**Crystals of space group Amm2: band gaps**

Calculated values, LDA in the unnamed code: band gaps for 8 crystals of space group Amm2, one row per crystal. The structures are not relaxed at this level. I took them from an r2SCAN relaxation done beforehand. The mean atomic mass is not a result of the calculations. It follows from the formula.

| crystal | band gap (eV) | mean atomic mass (u) |
|---|---|---|
| Cu5RhMo2 | 0.000 | 76.57 |
| Ba2TaBiO6 | 0.927 | 76.06 |
| Zn4TeSe2S | 0.414 | 72.39 |
| TaPb2BiO6 | 1.613 | 90.03 |
| TaSn2BiO6 | 2.284 | 72.33 |
| TaCu5RhMo | 0.000 | 87.19 |
| Ta2Cu5Rh | 0.000 | 97.82 |
| Sr2TaBiO6 | 3.244 | 66.12 |

Averaged over the 4 crystals that contain oxygen, the band gap is 2.017 eV. For the rest it is 0.103 eV. The band gap and the mean atomic mass tend to move in opposite directions in this table, although a few rows break the pattern. TaPb2BiO6 and Cu5RhMo2 do not fit the trend: band gap 1.613 eV against 0.000 eV, yet mean atomic mass 90.03 u against 76.57 u, so the mean atomic mass of TaPb2BiO6 is higher.